# Films with (110) faces that contain ruthenium: mean nearest-neighbour distance and surface energy

The table lists the mean nearest-neighbour distance and surface energy of 16 films with (110) faces that contain ruthenium, all calculated with PET-MAD-S 1.6 in UPET 0.3.1.

| crystal | crystal structure | film | mean nearest-neighbour distance (Å) | surface energy (J/m²) |
|---|---|---|---|---|
| Al3Ru2(110) | I4/mmm | 8.7 Å | 2.520 | 2.262 |
| Al3CuRu2(110) | P4/mmm | 8.6 Å | 2.522 | 2.142 |
| TaVRu2(110) | P4/mmm | 4.1 Å | 2.540 | 2.807 |
| NbAlRu2(110) | P4/mmm | 4.4 Å | 2.548 | 2.455 |
| TiAlRu2(110) | Heusler | 8.5 Å | 2.551 | 2.745 |
| Ru(110) | fcc | 8.0 Å | 2.556 | 2.964 |
| Ta2NbRu3(110) | P4/mmm | 4.3 Å | 2.570 | 2.506 |
| ScRu(110) | CsCl type | 4.5 Å | 2.575 | 2.020 |
| Pt4Ru(110) | I4/mmm | 3.9 Å | 2.606 | 2.207 |
| TiRu(110) | CsCl type | 6.5 Å | 2.610 | 2.875 |
| TaAlRu2(110) | P4/mmm | 8.8 Å | 2.611 | 2.743 |
| TiTaRu2(110) | P4/mmm | 6.5 Å | 2.645 | 2.543 |
| TaNbRu2(110) | P4/mmm | 10.7 Å | 2.649 | 2.604 |
| ScTaRu2(110) | Heusler | 6.7 Å | 2.661 | 2.613 |
| LiIn2Ru(110) | Heusler | 4.5 Å | 2.715 | 0.924 |
| HfRu(110) | CsCl type | 6.8 Å | 2.743 | 2.677 |

No crystal in the table exceeds HfRu(110) in mean nearest-neighbour distance (2.743 Å), and none falls below Al3Ru2(110) (2.520 Å). Whether the surface energy is high or low tells little about the mean nearest-neighbour distance of these crystals.